We ran LDA calculations in Quantum ESPRESSO for 8 films that contain oxygen. The table shows the resulting mean nearest-neighbour distance, ionisation energy, electron affinity and minimum direct gap.

| crystal | crystal structure | film | mean nearest-neighbour distance (Å) | ionisation energy (eV) | electron affinity (eV) | minimum direct gap (eV) |
|---|---|---|---|---|---|---|
| GaInO3(10-10) | P6_3/mmc | 11.4 Å | 1.9515 | 6.30 | 5.132 | 1.3 |
| TiO2(010) | Pnma | 5.5 Å | 1.7960 | 8.15 | 4.590 | 3.6 |
| Cu2O(111) | Pn-3m | 12.1 Å | 1.8070 | 5.06 | 4.470 | 0.6 |
| Sr2MgWO6(100) | I4/m | 11.0 Å | 1.9871 | 5.77 | 3.896 | 1.9 |
| Al2O3(100) | C2/m | 5.7 Å | 1.7767 | 7.29 | 2.890 | 4.4 |
| LiTaO3(11-20) | R3c | 5.1 Å | 1.8524 | 6.60 | 2.725 | 3.9 |
| HfO2(010) | P2_1/c | 10.3 Å | 2.0120 | 3.86 | 2.039 | 1.8 |
| RbScO2(11-20) | R-3m | 9.6 Å | 2.1891 | 3.85 | 1.282 | 2.6 |

RbScO2(11-20) has the largest mean nearest-neighbour distance here (2.1891 Å). Al2O3(100) has the smallest (1.7767 Å). The ionisation energy and the mean nearest-neighbour distance tend to move in opposite directions. GaInO3(10-10) breaks the pattern when set beside Cu2O(111). Its ionisation energy is higher (6.30 eV against 5.06 eV). Its mean nearest-neighbour distance, however, is larger (1.9515 Å against 1.8070 Å).